**Band gaps for a set of crystals that contain magnesium**

With HSE06@PBE in GPAW, the band gaps were calculated for 12 crystals that contain magnesium. The table collects the results. All structures were first relaxed with PBEsol, and these relaxed structures were used here. Of the listed quantities, only the mean atomic mass is not a calculated result, since the formula fixes it.

| crystal | structure | band gap (eV) | mean atomic mass (u) |
|---|---|---|---|
| Li6MgF8 | Fm-3m | 10.73 | 14.53 |
| NaMgF3 | Cmcm | 9.09 | 20.86 |
| Na4MgCdCl8 | P2/m | 5.43 | 36.59 |
| MgO | zinc blende | 5.21 | 20.15 |
| MgZnO2 | R3m | 3.46 | 30.42 |
| MgZn2CdS4 | Cm | 3.08 | 49.46 |
| MgS3 | P-42_1m | 2.71 | 30.12 |
| MgZnCdO3 | Imm2 | 2.31 | 41.68 |
| Mg3Zn2CdTe6 | P31m | 2.16 | 90.14 |
| Mg2ZnCdTe4 | Pm | 2.10 | 92.10 |
| Li2Mg2AsP | P-4m2 | 1.94 | 28.06 |
| CaMg2SbAs | P3m1 | 1.65 | 57.07 |

The largest band gap in the table belongs to Li6MgF8, at 10.73 eV, and the smallest to CaMg2SbAs, at 1.65 eV. Crystals with a larger band gap mostly have a lower mean atomic mass, though not every pair follows this.

For MgZn2CdS4 and Li2Mg2AsP the tendency is reversed: band gap 3.08 eV against 1.94 eV, mean atomic mass 49.46 u against 28.06 u, so MgZn2CdS4 has the larger band gap but the higher mean atomic mass. The 5 crystals that contain zinc have a mean band gap of 2.62 eV. For the others, the mean is 5.25 eV.